Table of density of states near the Fermi level, net spin moment per atom and density for crystals of two elements

For each of 6 crystals of two elements, the following table gives the density of states near the Fermi level, net spin moment per atom and density as calculated with WC in SIESTA.

| crystal | structure | DOS within 0.2 eV of the Fermi level (states/eV per atom) | net moment per atom (μB) | density (g/cm³) |
|---|---|---|---|---|
| CoSi | P4/mmm | 0.56 | 0.2 | 6.9 |
| NiO | rock salt | 0.68 | 0.8 | 7.0 |
| MnZn3 | Cu3Au type | 0.54 | 0.6 | 8.0 |
| CoNi2 | P-3m1 | 1.17 | 1.0 | 9.4 |
| MnBi | NiAs type | 0.47 | 1.8 | 9.8 |
| FePb | P2_13 | 1.08 | 1.2 | 11.5 |

At the upper end of the range of density lies FePb with 11.5 g/cm³, and at the lower end CoSi with 6.9 g/cm³. In most cases, a larger net spin moment per atom goes together with a higher density. Compared with MnZn3, NiO has a larger net spin moment per atom (0.8 μB vs. 0.6 μB) and still a lower density (7.0 g/cm³ vs. 8.0 g/cm³), contrary to the trend.